Minimum direct gap, surface energy and electron affinity in a set of films that contain silicon

The following table gives the minimum direct gap, surface energy and electron affinity for 7 films that contain silicon. The values are results of PBE calculations run in GPAW 26.7.0.

| crystal | crystal structure | film | minimum direct gap (eV) | surface energy (J/m²) | electron affinity (eV) |
|---|---|---|---|---|---|
| MgSiN2(010) | Pna2_1 | 9.7 Å | 3.113 | 1.917 | 2.6 |
| ZnSiN2(100) | Pna2_1 | 5.3 Å | 2.377 | 1.605 | 3.3 |
| Si2C(100) | Imm2 | 9.7 Å | 0.756 | 1.468 | 4.8 |
| MgSiO3(100) | C2/m | 5.2 Å | 2.869 | 0.860 | 3.5 |
| Si2GeC(110) | Pmc2_1 | 15.1 Å | 0.706 | 0.499 | 4.2 |
| SiSe2(110) | I-42d | 6.0 Å | 1.841 | 0.449 | 4.3 |
| ZnSiBi2(11-20) | R3m | 4.5 Å | 0.482 | 0.271 | 4.2 |

- In general, the minimum direct gap is larger where the surface energy is higher.
- The trend does not hold for all pairs. The surface energy of ZnSiN2(100) is higher than that of MgSiO3(100) (1.605 J/m² against 0.860 J/m²), but its minimum direct gap is smaller (2.377 eV against 2.869 eV).
- The crystals MgSiN2(010) and ZnSiBi2(11-20) mark the two ends of the range in surface energy, with 1.917 J/m² and 0.271 J/m², respectively.